Shear modulus and formation energy across crystals that contain gallium

Below are 9 crystals that contain gallium. For each, shear modulus and formation energy were computed with PET-OMat-S in UPET 0.3.1.

| crystal | structure | shear modulus (GPa) | formation energy (eV/atom) |
|---|---|---|---|
| ScZrGaAu | F-43m | 18.26 | -0.56 |
| GaIn3Sb3As | Pmm2 | 21.65 | -0.13 |
| GaIn3SbAs3 | R3m | 25.91 | -0.22 |
| Al4GaSb5 | R3m | 28.09 | -0.15 |
| GaIn4P5 | R3m | 32.99 | -0.25 |
| Al3Ga2InAs2P4 | Cm | 40.85 | -0.44 |
| Sc3Al3Ga2Ir | P-62m | 67.39 | -0.78 |
| ScAlGa2In2N6 | Cm | 67.64 | -0.63 |
| Sc5GaN6 | P-6m2 | 70.29 | -1.57 |

GaIn3Sb3As has the highest formation energy in the table, -0.13 eV/atom. Sc5GaN6 has the lowest formation energy, -1.57 eV/atom. Crystals with a higher shear modulus tend to have a lower formation energy.

Al4GaSb5 and ScZrGaAu go against this. Al4GaSb5 has the higher shear modulus (28.09 GPa against 18.26 GPa) but the higher formation energy (-0.15 eV/atom against -0.56 eV/atom). Of the crystals, 4 contain scandium. Their mean formation energy is -0.89 eV/atom, against -0.24 eV/atom for the others. Some of these crystals exist only on paper. Calculations of this kind do not show which ones can be made.